### Tabulated density of states near the Fermi level, volume per atom and density of crystals of space group Cm that contain carbon

This table collects the density of states near the Fermi level, volume per atom and density of 11 crystals of space group Cm that contain carbon. Each value was calculated in GPAW with PBEsol.

```
crystal	DOS within 0.2 eV of the Fermi level (states/eV per atom)	volume per atom (Å³)	density (g/cm³)
GeSnC3	0.1	12.06	6.26
Si7C	0.1	17.27	2.51
Si2GeSnC2	0.1	15.17	4.95
Si3Ge4C	0.1	18.68	4.30
GeC	0.2	12.29	5.72
GePb2C	0.2	24.21	8.56
W4MoC5	0.2	10.26	14.43
SiGe2C3	0.2	13.28	4.36
Si2Ge5C3	0.3	13.93	5.43
TiTa2NbC4	0.3	10.73	10.65
Hf2SiC3	0.3	11.93	9.77
```

The largest volume per atom in the table belongs to GePb2C (24.21 Å³), the smallest to W4MoC5 (10.26 Å³). The table shows a tendency for the density to be lower in crystals whose volume per atom is larger. The comparison of GePb2C with SiGe2C3 departs from the trend: the volume per atom is 24.21 Å³ for GePb2C and 13.28 Å³ for SiGe2C3, but the density is 8.56 g/cm³ and 4.36 g/cm³, so GePb2C has the higher value. The greater density of GePb2C relative to SiGe2C3 comes from the mean atomic mass alone: 125 u for GePb2C and 35 u for SiGe2C3. This outweighs the larger volume per atom of GePb2C.